Calculated values of maximum atomic spin moment and gap between filled and empty levels across cadmium-doped crystals that contain fluorine

For 8 cadmium-doped crystals that contain fluorine, we calculated the maximum atomic spin moment and gap between filled and empty levels with PBEsol, using VASP, and the results are collected in the table below.

| crystal | crystal structure | defect | max. spin moment of an atom (μB) | gap between filled and empty levels (eV) |
|---|---|---|---|---|
| LiMnF3 | R-3 | Cd-doped, cell of 40 atoms | 4.533 | 0.0 |
| KNiF3 | cubic perovskite | Cd-doped, cell of 30 atoms | 1.615 | 1.0 |
| PaNa3F8 | I4/mmm | Cd-doped, cell of 24 atoms | 0.506 | 0.0 |
| TlPF6 | R-3m | Cd-doped, −1% biaxial strain in the (0001) plane, cell of 32 atoms | 0.446 | 0.5 |
| NaLi4F5 | I4/mmm | Cd-doped, cell of 50 atoms | 0.319 | 0.3 |
| NaInF4 | R-3m | Cd-doped, cell of 24 atoms | 0.203 | 0.1 |
| Sr3AlO4F | I4/mcm | Cd-doped, cell of 36 atoms | 0.169 | 0.1 |
| AlF3 | Cmcm | Cd-doped, cell of 24 atoms | 0.168 | 0.0 |

The gap between filled and empty levels does not follow the maximum atomic spin moment in any evident way across this set.